Calculated band gap, volume per atom and density of crystals that contain silver

The table gives the band gap, volume per atom and density calculated for 7 crystals that contain silver. The calculations were performed with VASP at the PBEsol level.

| crystal | structure | band gap (eV) | volume per atom (Å³) | density (g/cm³) |
|---|---|---|---|---|
| LiAg5I6 | P31m | 1.604 | 33.214 | 5.448 |
| AgAuSn8 | P2/c | 0.000 | 24.945 | 8.351 |
| ScAgSeS | Cc | 1.549 | 24.840 | 4.410 |
| Ag2BiS3 | P2_1/c | 0.367 | 23.305 | 6.186 |
| AgMo3 | P4/mmm | 0.000 | 15.750 | 10.430 |
| Ni3CuAg2Sn2 | Pmm2 | 0.000 | 14.472 | 9.936 |
| AlAgPt3O8 | R3m | 1.044 | 11.716 | 9.246 |

Crystals with a higher density tend to have a smaller band gap. An exception is found for LiAg5I6 and ScAgSeS. The density of LiAg5I6 is higher (5.448 g/cm³ against 4.410 g/cm³), yet its band gap is larger (1.604 eV against 1.549 eV). These calculations do not reveal whether each of the crystals can be produced. Several of them have so far been described only on paper.